**Table of band gap, longitudinal speed of sound and Poisson's ratio, crystals of space group P-43m**

The table gives band gap, longitudinal speed of sound and Poisson's ratio of 9 crystals of space group P-43m. These are calculated values, obtained with WC in SIESTA 5.4.2. Note on the mass column: it is taken from the formula and was not calculated.

```
crystal,band gap (eV),longitudinal speed of sound (km/s),Poisson's ratio,mean atomic mass (u)
Cd3PbTe4,0.46,2.768,0.465,131.85
ZnCd3O4,0.00,4.697,0.429,58.33
Zn3CdO4,0.41,5.890,0.386,46.57
ZnCd3Te4,0.80,3.310,0.366,114.13
ZnCd3S4,1.35,4.513,0.363,66.36
ZnCd3Se4,0.72,3.845,0.363,89.81
Si3Bi4,0.00,3.057,0.317,131.45
Si3As4,0.40,5.387,0.239,54.85
SiC7,2.64,15.323,0.126,14.02
```

For all crystals in the table, the mean atomic mass and the longitudinal speed of sound give opposite orders. SiC7 has the highest longitudinal speed of sound in the table, at 15.323 km/s. Cd3PbTe4 has the lowest, at 2.768 km/s.